Calculated maximum atomic spin moment and gap between filled and empty levels of point defects in crystals that contain silver

For each of 10 point defects in crystals that contain silver, the maximum atomic spin moment and gap between filled and empty levels given in the table were obtained from HSE06 calculations carried out with VASP. Prior to these calculations, all structures were relaxed with r2SCAN.

```
crystal      crystal structure                            defect  max. spin moment of an atom (μB)  gap between filled and empty levels (eV)
CdCuAgSiTe4                I-4         V-doped, cell of 40 atoms                               1.8                                     1.012
AgGaS2                   I-42d                            25% Pt                               0.6                                     1.137
ZnAg2SiS4                   Pc        Cu-doped, cell of 32 atoms                               0.4                                     0.534
CdAg2SiS4               Pmn2_1        As-doped, cell of 32 atoms                               0.3                                     0.949
AgCNO                      R3m  H interstitial, cell of 33 atoms                               0.3                                     1.813
Ag3SeNO3                   R3c        Br-doped, cell of 32 atoms                               0.2                                     0.000
ZnAg2SiTe4                 I-4         I-doped, cell of 40 atoms                               0.2                                     0.764
In5AgSe4S4               P-42m        Zn-doped, cell of 28 atoms                               0.2                                     0.000
InAgO2                    R-3m        Zn-doped, cell of 28 atoms                               0.1                                     0.000
AgIO3                     P6_3                           16.7% W                               0.1                                     0.000
```

In the majority of cases, the crystals of larger gap between filled and empty levels are also those of larger maximum atomic spin moment. One departure from the trend concerns the H interstitial in AgCNO and V-doped CdCuAgSiTe4. With 1.813 eV against 1.012 eV, the H interstitial in AgCNO has the larger gap between filled and empty levels, but its maximum atomic spin moment (0.3 μB) is smaller than that of V-doped CdCuAgSiTe4 (1.8 μB).